### The maximum zone-centre phonon frequency without LO shift and Young's modulus of crystals of space group Pmmm

The table summarizes PET-OMAD-S results from UPET for the maximum zone-centre phonon frequency without LO shift and Young's modulus of 12 crystals of space group Pmmm.

```
crystal,"max. phonon at Γ, no LO shift (cm⁻¹)",Young's modulus (GPa)
LiLaGeP2,350,51.1
Sn8Te7S,136,58.0
GaCdCu,240,79.6
Ti2CdPb,218,105.2
Ti3NbGe4,320,106.0
Ti2AlCu,332,106.3
LiYZnP2,457,111.0
Ta2AlCu,341,155.0
Ta2SiGe,356,162.7
TiTaAl2,327,174.2
MoSnO4F2,926,178.7
TiSi3O8,908,414.6
```

- Looking down the table, the crystals with a higher maximum zone-centre phonon frequency without LO shift mostly show a higher Young's modulus as well.
- LiLaGeP2 does not fit this tendency: its maximum zone-centre phonon frequency without LO shift is higher than that of Ti3NbGe4 (350 cm⁻¹ against 320 cm⁻¹), yet its Young's modulus is lower (51.1 GPa against 106.0 GPa).
- At one end of the range sits TiSi3O8, with a Young's modulus of 414.6 GPa. At the other end is LiLaGeP2, with 51.1 GPa.